**Table of density, formation energy and lattice parameter a: crystals of space group Pm-3m that contain boron**

Calculations with PET-MAD-S 1.6 in UPET 0.3.1 give the density, formation energy and lattice parameter a of the 12 crystals of space group Pm-3m that contain boron collected in the table.

| crystal | density (g/cm³) | formation energy (eV/atom) | a (Å) |
|---|---|---|---|
| ScZn3B | 5.8 | 0.14 | 4.1701 |
| CaB6 | 2.5 | -0.49 | 4.1284 |
| ScPt3B | 14.0 | -0.68 | 4.2347 |
| Hf4BC3 | 12.3 | -0.94 | 4.6825 |
| Hf4BN3 | 13.0 | -1.65 | 4.6041 |
| BaB6 | 4.3 | -0.53 | 4.2699 |
| LaB6 | 4.7 | -0.61 | 4.1723 |
| YB6 | 3.8 | -0.48 | 4.0686 |
| Ti4BN3 | 5.1 | -1.67 | 4.3024 |
| Ti3AlB | 3.9 | -0.41 | 4.2617 |
| Zr4BN3 | 6.8 | -1.68 | 4.6691 |
| ScRh3B | 8.8 | -0.80 | 4.0954 |

Crystals with a larger lattice parameter a mostly have a lower formation energy. An exception is Ti3AlB: its lattice parameter a is larger than that of ScRh3B (4.2617 Å against 4.0954 Å), yet its formation energy is higher (-0.41 eV/atom against -0.80 eV/atom). The largest lattice parameter a in the table belongs to Hf4BC3, at 4.6825 Å, and the smallest to YB6, at 4.0686 Å. Compare ScZn3B and LaB6. Their lattice parameter a is almost equal, at 4.1701 Å and 4.1723 Å, whereas the formation energy is 0.14 eV/atom for the one and -0.61 eV/atom for the other.